Computed band gaps, crystals that contain selenium

The table below lists the band gaps of 10 crystals that contain selenium, which I calculated with HSE06+D3(BJ)-ATM in the unnamed plane-wave code. Structure relaxation was done earlier, with PBE+D3(BJ). I did not calculate the mean atomic mass. It is fixed by the formula of each crystal.

```
crystal     structure  band gap (eV)  mean atomic mass (u)
WMoSe3S          P3m1          1.206                  91.5
WMoSe4           Pmmn          1.271                  99.3
InSe              R3m          1.007                  96.9
InSe         P6_3/mmc          1.150                  96.9
Al2SeS          P-3m1          1.929                  41.2
Sc3BiTe5Se         Cm          1.076                 106.1
In2SeS          P-3m1          1.341                  85.2
Ga2SeS          P-3m1          2.028                  62.6
GaIn3Se3S          Pm          1.255                  85.4
PtW3Se6S2        P3m1          0.000                 107.0
```

I get the largest band gap for Ga2SeS, at 2.028 eV, and the smallest band gap for PtW3Se6S2, at 0.000 eV. As a rule in this table, a higher mean atomic mass goes together with a smaller band gap. WMoSe4 and WMoSe3S go against this. WMoSe4 has the higher mean atomic mass of the two, 99.3 u compared with 91.5 u, but its band gap, 1.271 eV, is larger than the 1.206 eV of WMoSe3S. Sc3BiTe5Se and PtW3Se6S2 have nearly the same mean atomic mass (106.1 u and 107.0 u) but clearly different band gaps: 1.076 eV and 0.000 eV.